Crystals of two elements: densities

Listed below are the densities of 10 crystals of two elements, as calculated with RPBE+D3(BJ) in VASP 6.6.1. The column for mean atomic mass comes straight from the formula of each crystal, not from the calculations.

| crystal | structure | mean atomic mass (u) | density (g/cm³) |
|---|---|---|---|
| TiB2 | P6/mmm | 23.16 | 5.14 |
| SnO2 | Pa-3 | 50.24 | 7.77 |
| TaN | P-62m | 97.48 | 15.65 |
| AlN | zinc blende | 20.49 | 3.49 |
| BN | P6_3/mmc | 12.41 | 2.50 |
| SnO2 | P4_2/mnm | 50.24 | 7.02 |
| ZrB2 | P6/mmm | 37.61 | 6.90 |
| HfO2 | rutile | 70.16 | 9.73 |
| CaCl2 | rutile | 36.99 | 2.35 |
| AlN | rock salt | 20.49 | 4.47 |

The highest density in the table belongs to TaN, at 15.65 g/cm³, and the lowest to CaCl2, at 2.35 g/cm³. Crystals with a higher density mostly have a higher mean atomic mass as well, though the rule does not hold for every pair. One exception is AlN (rock salt): its density is higher than that of CaCl2 (4.47 g/cm³ against 2.35 g/cm³), yet its mean atomic mass is lower, at 20.49 u against 36.99 u. For CaCl2, the heavier atoms are outweighed by a larger volume per atom: 26.19 Å³ against 7.62 Å³ for AlN (rock salt). This is why CaCl2 is the less dense of the two.